Computed ionisation energy and band gap for films with (11-20) faces

All values of ionisation energy and band gap in the table refer to 10 films with (11-20) faces and were computed with VASP 6.6.1 at the HSE06+D3(BJ) level. Structural relaxation preceded these calculations and was done with PBEsol.

```
crystal             crystal structure   film  ionisation energy (eV)  band gap (eV)
Li2Ag2BrCl3(11-20)                R3m  9.5 Å                    7.17            3.8
CdZnS2(11-20)                    P3m1  7.9 Å                    6.80            3.3
MgO(11-20)                   wurtzite  8.3 Å                    6.73            4.6
Ga3AlAs4(11-20)                  P3m1  4.0 Å                    6.00            2.5
AlGaPN(11-20)                    P3m1  7.0 Å                    5.85            2.0
CdHgTeSe(11-20)                   R3m  4.5 Å                    5.80            2.3
Al2PN(11-20)                      R3m  5.2 Å                    5.73            1.7
HgCdTe2(11-20)                   P3m1  9.2 Å                    5.66            1.9
Al4C3(11-20)                     R-3m  5.0 Å                    5.06            0.9
SrCaO2(11-20)                   P-6m2  5.1 Å                    3.21            1.8
```

A higher ionisation energy is mostly found in crystals whose band gap is also larger. Not all pairs follow the trend. For MgO(11-20), the band gap is larger than for Li2Ag2BrCl3(11-20) (4.6 eV against 3.8 eV), while the ionisation energy of MgO(11-20) (6.73 eV) is lower than that of Li2Ag2BrCl3(11-20) (7.17 eV).